Calculated with rigid-ion Morse in LAMMPS 22 Jul 2025, the surface energy and mean nearest-neighbour distance of 9 films that contain oxygen are collected in the table below.

| crystal | crystal structure | film | surface energy (J/m²) | mean nearest-neighbour distance (Å) |
|---|---|---|---|---|
| Sc2Si2O7(110) | C2/m | 5.1 Å | 1.20 | 1.6835 |
| MgSiO3(11-20) | R3c | 9.8 Å | 1.68 | 1.7194 |
| SrCoGe2O6(001) | C2/c | 7.9 Å | 1.13 | 1.8123 |
| LiCuO(110) | I4/mmm | 6.0 Å | 0.30 | 1.8994 |
| SnO2(100) | I4/m | 16.2 Å | 1.27 | 2.0158 |
| Mg4Zn3O7(100) | C2/m | 9.5 Å | 1.44 | 2.0442 |
| ZrO2(001) | Pnma | 4.8 Å | 0.93 | 2.0450 |
| MgO(110) | rock salt | 7.4 Å | 2.02 | 2.0598 |
| Sr3Ca2O5(010) | C2/m | 3.5 Å | 1.11 | 2.3512 |

The highest surface energy in the table belongs to MgO(110) (2.02 J/m²), the lowest to LiCuO(110) (0.30 J/m²). No clear relation between surface energy and mean nearest-neighbour distance shows up in this table.